Using the unnamed code, I obtained the elastic constant C44 and Poisson's ratio of 14 crystals that contain tellurium at the PBEsol level. These calculated values are listed in the table.

```
crystal            C44 (GPa)  Poisson's ratio
Sc5GeTe4 (I4/m)           26           0.2725
Ag4TeSe5 (I4/m)           15           0.3586
NaGaTe2 (I4/mcm)          11           0.3215
LaBiTeO2 (I4mm)           22           0.3014
SnTe (R3m)                51           0.2307
LiAlTe2 (I-42d)           19           0.3165
PdTe2 (CdI2 type)         30           0.3131
Pb4Te3Se (R3m)            35           0.2573
GaTlTe2 (I4/mcm)          18           0.2592
Tl2CuAgTe4 (I-4)          20           0.3512
Ni3Sn2Te2 (R-3m)          48           0.3065
Sm2TeS2 (P-3m1)           26           0.3286
ZnHgTeSe (P3m1)           15           0.3445
Mg2Zn2TeSe3 (R3m)         15           0.3339
```

On the whole, the elastic constant C44 falls as the Poisson's ratio rises: where the Poisson's ratio is higher, the elastic constant C44 is mostly lower. I find a departure from this tendency in Sm2TeS2 and GaTlTe2. The Poisson's ratio is 0.3286 for Sm2TeS2 and 0.2592 for GaTlTe2, so it is higher for Sm2TeS2, yet the elastic constant C44 of Sm2TeS2, 26 GPa, is higher than the 18 GPa of GaTlTe2.

The Poisson's ratio ranges from 0.2307 for SnTe to 0.3586 for Ag4TeSe5. A similar Poisson's ratio does not imply a similar elastic constant C44 here. The Poisson's ratio of Pb4Te3Se is 0.2573 and that of GaTlTe2 is 0.2592, but their elastic constants C44 are 35 GPa and 18 GPa.